# Calculated densities of states near the Fermi level of crystals that contain cobalt

The table lists the densities of states near the Fermi level of 8 crystals that contain cobalt, as calculated with PBE in GPAW. All structures had been relaxed beforehand, with PBEsol. No calculation is needed for the mean atomic mass, which is given by the formula.

```
crystal             mean atomic mass (u)  DOS within 0.2 eV of the Fermi level (states/eV per atom)
CoNiRu (P3m1)                      72.90                                                        1.4
Co2Ni2GePb (P3m1)                  85.85                                                        0.9
TaCoNiSi2 (I-4m2)                  70.95                                                        0.6
ZrHfCo4Si4 (Cmmm)                  61.78                                                        0.5
Co2NiMo2Si4 (P3m1)                 53.42                                                        0.5
ZrNbCo4Si4 (C2/m)                  53.22                                                        0.5
CoSi2 (fluorite)                   38.37                                                        0.3
CoNi2Si6 (Immm)                    38.31                                                        0.1
```

The density of states near the Fermi level of CoNiRu, 1.4 states/eV per atom, is the highest value in the table. At the other end, 0.1 states/eV per atom is obtained for CoNi2Si6. Crystals with a higher density of states near the Fermi level tend to have a higher mean atomic mass as well. An exception is found for CoNiRu and Co2Ni2GePb: the density of states near the Fermi level of CoNiRu is higher (1.4 states/eV per atom against 0.9 states/eV per atom), yet its mean atomic mass is lower (72.90 u against 85.85 u).